For 15 crystals that contain mercury, we calculated the elastic constant C13, elastic constant C11, minimum optical phonon frequency and formation energy with PBEsol, using the unnamed plane-wave code. The results are collected in the table below.

| crystal | C13 (GPa) | C11 (GPa) | min. optical phonon at Γ (cm⁻¹) | formation energy (eV/atom) |
|---|---|---|---|---|
| Tl2HgSiTe4 (I-42m) | 18 | 37 | 19.9 | -0.18 |
| Na4HgAs2 (R-3m) | 9 | 43 | 27.9 | -0.38 |
| AlAgHg2Te4 (I-42m) | 39 | 59 | 25.3 | -0.22 |
| Cd3Hg2Te5 (R3m) | 28 | 65 | 18.4 | -0.29 |
| Hg3Te2S (P3m1) | 32 | 67 | 17.0 | -0.13 |
| HgCdSe2 (P3m1) | 37 | 72 | 25.7 | -0.38 |
| Hg6Se5S (R3) | 37 | 72 | 20.7 | -0.20 |
| Hg4Se3S (P3m1) | 38 | 73 | 19.5 | -0.20 |
| MgHg4Se5 (I-4m2) | 45 | 75 | 19.3 | -0.40 |
| AlAgHg2S4 (I-42m) | 59 | 83 | 28.2 | -0.48 |
| Mg2Zn2HgSe5 (I-4m2) | 47 | 86 | 28.0 | -0.78 |
| Cd2HgS3 (P3m1) | 44 | 90 | 27.2 | -0.49 |
| ZnHg4S5 (I-4m2) | 57 | 92 | 21.4 | -0.31 |
| HgAsSe2 (R-3m) | 58 | 93 | 72.5 | -0.07 |
| Zn2CdHgS4 (R3m) | 47 | 99 | 26.9 | -0.59 |

In general, the elastic constant C11 is higher where the elastic constant C13 is higher, with some exceptions. Compared with Zn2CdHgS4, AlAgHg2S4 has a higher elastic constant C13 (59 GPa versus 47 GPa) but an elastic constant C11 that is lower (83 GPa versus 99 GPa), contrary to the general tendency. AlAgHg2Te4 and HgCdSe2 also depart from the trend. Although AlAgHg2Te4 has the higher elastic constant C13 of the two, 39 GPa compared with 37 GPa, its elastic constant C11 is lower, 59 GPa against 72 GPa. The highest elastic constant C11 in the table belongs to Zn2CdHgS4 (99 GPa), and the lowest to Tl2HgSiTe4 (37 GPa).